### Table of mean nearest-neighbour distance and formation energy, crystals of four elements

For 10 crystals of four elements, the mean nearest-neighbour distance and formation energy were calculated with PBE in VASP 6.6.1. The values are given below.

| crystal | structure | mean nearest-neighbour distance (Å) | formation energy (eV/atom) |
|---|---|---|---|
| B6SbP2N3 | P31m | 1.7353 | 0.1497 |
| Hf2Ti3Nb3Si8 | Pmm2 | 2.6120 | −0.4280 |
| Li3Cd3Ag6Sn4 | Cm | 2.9586 | −0.1358 |
| MgCd2SeS2 | Imm2 | 2.5440 | −0.8603 |
| Al2Ga2PN3 | Amm2 | 1.9993 | −0.5737 |
| Ag2PbPBr | Cmmm | 2.6013 | 0.0590 |
| BaSrMn2O6 | P-6m2 | 2.0980 | −2.2691 |
| BaPd2AsP | P4mm | 2.6588 | −0.7824 |
| BaCaCu2O4 | Amm2 | 2.0585 | −1.6434 |
| CsLi2AuS2 | C2/m | 2.5218 | −0.9443 |

The mean nearest-neighbour distance of Li3Cd3Ag6Sn4, 2.9586 Å, is the largest mean nearest-neighbour distance in the table. At the other end stands B6SbP2N3 with 1.7353 Å. No tendency linking the formation energy to the mean nearest-neighbour distance can be made out from these values.